### The densities of states near the Fermi level of crystals of space group R3m, as calculated

The table below gives the densities of states near the Fermi level of 14 crystals of space group R3m, as calculated with WC in Quantum ESPRESSO 7.5. The crystal structures had been relaxed with PBEsol before these calculations were made. The column with the mean atomic mass is given by the formula alone and is not a calculated result.

\begin{tabular}{lrr}
\hline
crystal & mean atomic mass (u) & DOS within 0.2 eV of the Fermi level (states/eV per atom) \\
\hline
TaVCN & 64.5 & 0.42 \\
TlSbPBr & 109.3 & 0.13 \\
LuScPCl & 71.6 & 0.41 \\
TaSiC2 & 58.3 & 0.39 \\
TaWCN & 97.7 & 0.32 \\
HfNb4C2N3 & 61.6 & 0.39 \\
Al2Cu2Pt & 75.2 & 0.39 \\
BaHfSe2 & 118.4 & 0.89 \\
Al2Cu2Ag & 57.8 & 0.31 \\
GaInSbP & 84.3 & 0.15 \\
TaNbCN & 75.0 & 0.29 \\
FeCuTeSe & 81.5 & 0.69 \\
ZrNb4C2N3 & 52.9 & 0.40 \\
TaMoCN & 75.7 & 0.35 \\
\hline
\end{tabular}

Of all crystals listed, BaHfSe2 has the highest density of states near the Fermi level, at 0.89 states/eV per atom, and TlSbPBr the lowest, at 0.13 states/eV per atom. No clear relation between the density of states near the Fermi level and the mean atomic mass can be seen in this table. The 3 crystals that contain phosphorus have a mean density of states near the Fermi level of 0.23 states/eV per atom, and the others one of 0.44 states/eV per atom.